# Longitudinal speed of sound and elastic constant C44 of crystals of four elements

We report here the longitudinal speed of sound and elastic constant C44 of 14 crystals of four elements, each calculated with PET-OMat-S in UPET 0.3.1.

| crystal | longitudinal speed of sound (km/s) | C44 (GPa) |
|---|---|---|
| In8Ni2AgAu (P422) | 3.1 | 7 |
| CdNiTeSe (R3m) | 3.2 | 8 |
| Hg4Te2SeS (P4/mmm) | 2.8 | 16 |
| Hg2PdPt3Te6 (P-3m1) | 2.8 | 19 |
| Cs2TlNiF6 (Fm-3m) | 3.7 | 19 |
| AlGaSbAs (P3m1) | 4.6 | 26 |
| TiTaCuRu (P4mm) | 5.1 | 78 |
| Sc2Ga2InN5 (R-3m) | 7.2 | 85 |
| NbCrMo2C2 (P3m1) | 6.9 | 86 |
| K2TiMoO6 (P4/mmm) | 8.2 | 96 |
| Ce2Pt3Ru3B4 (P6/mmm) | 5.1 | 108 |
| Fe5Ni2Pd2Pt (P4mm) | 5.1 | 125 |
| TaNbWC3 (I4mm) | 6.6 | 131 |
| Hf3V2CN4 (R-3m) | 6.2 | 143 |

- For the 3 entries that contain tellurium, the mean longitudinal speed of sound is 2.9 km/s, against 5.6 km/s for the others.
- A higher elastic constant C44 is, for most entries, accompanied by a higher longitudinal speed of sound.
- For Fe5Ni2Pd2Pt and Sc2Ga2InN5, the trend does not hold: the elastic constant C44 is 125 GPa for Fe5Ni2Pd2Pt and 85 GPa for Sc2Ga2InN5, whereas the longitudinal speed of sound is 5.1 km/s and 7.2 km/s, respectively, so the longitudinal speed of sound of Fe5Ni2Pd2Pt is lower.